**Crystals that contain germanium compared by maximum atomic spin moment and density of states near the Fermi level**

What this table holds is the maximum atomic spin moment and density of states near the Fermi level of 12 crystals that contain germanium. None of it is measured: every value comes from r2SCAN calculations run in the unnamed plane-wave code.

| crystal | max. spin moment of an atom (μB) | DOS within 0.2 eV of the Fermi level (states/eV per atom) |
|---|---|---|
| GdYGe2 (Amm2) | 7.1 | 0.498 |
| Mn4GeTe5 (R-3m) | 4.7 | 0.121 |
| MnPd2Ge (Heusler) | 4.1 | 0.419 |
| MnCoAuGe (F-43m) | 4.1 | 0.355 |
| Mn3CdGe2 (P6/mmm) | 3.3 | 0.422 |
| AlFe6Ge2 (P-62m) | 2.8 | 0.457 |
| FeNi2Ge (P4/mmm) | 2.7 | 0.602 |
| MnGe2 (I4/mcm) | 2.5 | 0.429 |
| VZn2Ge (P4/mmm) | 1.6 | 0.448 |
| HfVGe2 (P4/mmm) | 1.4 | 0.451 |
| NiRuGe (P4/nmm) | 1.2 | 0.522 |
| Co5Si3Ge2 (P4/mmm) | 0.9 | 0.287 |

In this table the density of states near the Fermi level and the maximum atomic spin moment don't show any clear relation to each other. Of all the crystals here, the maximum atomic spin moment is largest for GdYGe2 (7.1 μB) and smallest for Co5Si3Ge2 (0.9 μB).